Calculated values (SevenNet-0, SevenNet 0.13.0) of the Young's modulus, Debye temperature, longitudinal speed of sound and mean nearest-neighbour distance are listed for 13 crystals of space group P1.

| crystal | Young's modulus (GPa) | elastic Debye temperature (K) | longitudinal speed of sound (km/s) | mean nearest-neighbour distance (Å) |
|---|---|---|---|---|
| CaCuAuSn2 | 25.9 | 129.10 | 2.981 | 2.780 |
| AlIn3Bi2P2 | 32.7 | 154.80 | 3.135 | 2.610 |
| Cs4Ga3BSe12 | 6.3 | 77.07 | 1.762 | 2.595 |
| Cs4GaB3Se12 | 9.0 | 95.61 | 1.858 | 2.454 |
| Na8GeSnO6 | 42.9 | 310.69 | 4.254 | 2.146 |
| Zr3HfO8 | 207.6 | 503.75 | 6.380 | 2.103 |
| Hf2TiNbO8 | 192.6 | 460.81 | 5.708 | 2.042 |
| K2Li8TaNbO10 | 96.5 | 470.83 | 5.553 | 2.016 |
| Al3In5O12 | 177.0 | 485.96 | 6.207 | 1.979 |
| Ti2TaVO8 | 201.4 | 549.12 | 7.092 | 1.929 |
| MgSiGeSnN4 | 129.5 | 456.24 | 6.011 | 1.907 |
| ScAlGa4In2O12 | 152.5 | 478.71 | 6.353 | 1.906 |
| ZrHf2Si3O12 | 63.3 | 321.16 | 4.446 | 1.723 |

Debye temperature: maximum 549.12 K (Ti2TaVO8), minimum 77.07 K (Cs4Ga3BSe12). Debye temperature and longitudinal speed of sound mostly rise together: a higher Debye temperature usually means a higher longitudinal speed of sound. Counterexample: K2Li8TaNbO10 and MgSiGeSnN4. Debye temperature: 470.83 K and 456.24 K. Longitudinal speed of sound: 5.553 km/s and 6.011 km/s. So K2Li8TaNbO10 has the higher Debye temperature and yet the lower longitudinal speed of sound. Of the crystals, 8 contain oxygen. Their mean Debye temperature is 447.63 K, against 182.56 K for the others.